This table lists the quasiparticle mass enhancement, Sommerfeld coefficient and maximum lasting d-shell moment of 12 crystals of space group P-62m, calculated with PBEsol+DMFT in w2dynamics. These calculations start from structures that were relaxed with r2SCAN beforehand. The DMFT results are for the paramagnetic state at 600 K. Unlike the other columns, the mean atomic mass is simply worked out from each formula.

```
crystal      mass enhancement  mean atomic mass (u)  Sommerfeld coefficient γ (mJ/(K²·mol of atoms))  max. lasting moment of a d shell (μB)
TiIrSi                    1.1                    89                                             2.07                                  0.140
Sc3Al3Ga2Ni               1.0                    46                                             0.75                                  0.000
Mo2Si                     1.1                    73                                             1.50                                  0.103
Mo6As5P                   1.1                    82                                             1.22                                  0.076
Ta6NiGe2                  1.0                   143                                             0.90                                  0.035
TiCoSi                    1.3                    45                                             2.50                                  0.178
ZrTiSi                    1.1                    56                                             1.52                                  0.126
ScRhGe                    1.1                    73                                             1.01                                  0.025
Zr6NiSn2                  1.0                    94                                             2.28                                  0.038
ScPdSi                    1.0                    60                                             1.36                                  0.020
Ta5NbN6                   1.0                    90                                             0.47                                  0.079
TiTaGe                    1.1                   100                                             1.47                                  0.161
```

- At 0.178 μB, the maximum lasting d-shell moment of TiCoSi is the largest maximum lasting d-shell moment here. The smallest maximum lasting d-shell moment is that of Sc3Al3Ga2Ni, at 0.000 μB.
- There is a general tendency here: the maximum lasting d-shell moment is mostly larger where the quasiparticle mass enhancement is larger.
- Not every pair fits. The quasiparticle mass enhancement of ScRhGe is larger than that of Ta5NbN6 (1.1 against 1.0), and still the maximum lasting d-shell moment of ScRhGe is smaller (0.025 μB against 0.079 μB).
- On average, the maximum lasting d-shell moment is 0.151 μB for the 4 crystals that contain titanium and 0.047 μB for the rest.